### Computed longitudinal speeds of sound in crystals of space group C2/m

For 17 crystals of space group C2/m, the longitudinal speeds of sound were calculated with MACE-MPA-0, using MACE 0.3.16. The values are collected below. Unlike the other columns, the mean atomic mass comes from the formula, not from the calculations.

```
crystal     mean atomic mass (u)  longitudinal speed of sound (km/s)
K4AgAuBi2                    110                                 2.4
Ta6C5                        104                                 6.0
FeCoPt                       103                                 4.8
TaAsP                         96                                 5.4
CoRh                          81                                 5.8
Ba2RuPbO6                     68                                 4.6
Mg2ZnHg3O6                    68                                 4.0
VW2Si6                        65                                 7.7
TaNbAl6                       54                                 7.3
YScIn2N4                      52                                 6.0
Sr2RuSnO6                     49                                 5.7
Mn4CdO8                       35                                 5.5
Sc3Al2InN6                    32                                 8.7
Ti6C5                         32                                 9.7
Al2Ga2SiO8                    27                                 8.3
Si5C                          25                                 7.4
NbAl5C6                       25                                 8.0
```

The longitudinal speed of sound ranges from 2.4 km/s for K4AgAuBi2 up to 9.7 km/s for Ti6C5. Sorting by longitudinal speed of sound roughly sorts by mean atomic mass as well, but in the opposite direction.

Ta6C5 and Ba2RuPbO6 go the other way. Although the longitudinal speed of sound of Ta6C5 is higher (6.0 km/s versus 4.6 km/s), its mean atomic mass of 104 u is higher than the 68 u found for Ba2RuPbO6. The tendency also breaks for VW2Si6 and Mn4CdO8. The longitudinal speed of sound is higher for VW2Si6 (7.7 km/s) than for Mn4CdO8 (5.5 km/s), yet the mean atomic mass is higher for VW2Si6 (65 u) than for Mn4CdO8 (35 u). Averaged over the 4 crystals that contain aluminium, the longitudinal speed of sound is 8.1 km/s. Over the rest it is 5.8 km/s.